The table lists the surface energy relative to the bulk and H2, electron affinity and band gap of 6 films with (110) faces. All values were calculated with LDA in CP2K 2026.2.

```
crystal	crystal structure	film	surface energy against bulk and H2 (J/m²)	electron affinity (eV)	band gap (eV)
Si(110)	diamond	13.6 Å, H-capped	-0.009	3.8	0.848
Ge(110)	Ia-3	4.9 Å, H-capped	0.055	3.0	1.560
SiGe(110)	zinc blende	11.8 Å, H-capped	0.062	3.3	0.942
SiGe2Sn(110)	I-42d	8.4 Å, H-capped	0.172	3.2	1.178
GeSn(110)	zinc blende	10.8 Å, H-capped	0.269	3.6	0.654
Sn(110)	diamond	6.9 Å, H-capped	0.334	3.6	1.039
```

Crystals with a larger band gap mostly have a smaller electron affinity. This is a tendency, not a strict rule. An exception appears with Si(110) and GeSn(110). Of the two, Si(110) has the larger band gap: 0.848 eV versus 0.654 eV. Its electron affinity, however, is larger: 3.8 eV versus 3.6 eV. Si(110) has the largest electron affinity here, 3.8 eV. Ge(110) has the smallest, 3.0 eV.